**Calculated density of states near the Fermi level, band gap and volume per atom of crystals that contain lead**

The entries of the following table give the density of states near the Fermi level, band gap and volume per atom of 13 crystals that contain lead, as computed with r2SCAN in GPAW.

```
crystal              DOS within 0.2 eV of the Fermi level (states/eV per atom)  band gap (eV)  volume per atom (Å³)
HfNbPb2O6 (Fm-3m)                                                        0.432            0.0                13.712
MnCo2Pb (Heusler)                                                        0.639            0.0                14.042
Ba2SnPbO6 (P4/mmm)                                                       0.178            0.0                14.976
Be2PbP2 (P-3m1)                                                          0.135            0.0                17.145
Au3Pb (Pmmn)                                                             0.288            0.0                21.349
RuPbAsP (P3m1)                                                           0.565            0.0                24.232
LaCoPb2 (Cmcm)                                                           0.630            0.0                25.241
ZnPb2TeSe2 (I4/mmm)                                                      0.096            0.0                27.539
Ge4SnPb (P3m1)                                                           0.088            0.0                27.676
Ge5Sn2Pb (P3m1)                                                          0.202            0.0                27.812
NaPb3 (Cu3Au type)                                                       0.482            0.0                29.170
Hg3PbTe4 (Pm-3m)                                                         0.468            0.0                29.932
LaPb2 (P6/mmm)                                                           0.633            0.0                31.793
```

Neither a rising nor a falling tendency of the volume per atom with the density of states near the Fermi level can be made out in these data. Comparing MnCo2Pb with LaCoPb2 is instructive here: their density of states near the Fermi level differs only slightly, 0.639 states/eV per atom against 0.630 states/eV per atom, while their volume per atom is clearly different, 14.042 Å³ against 25.241 Å³.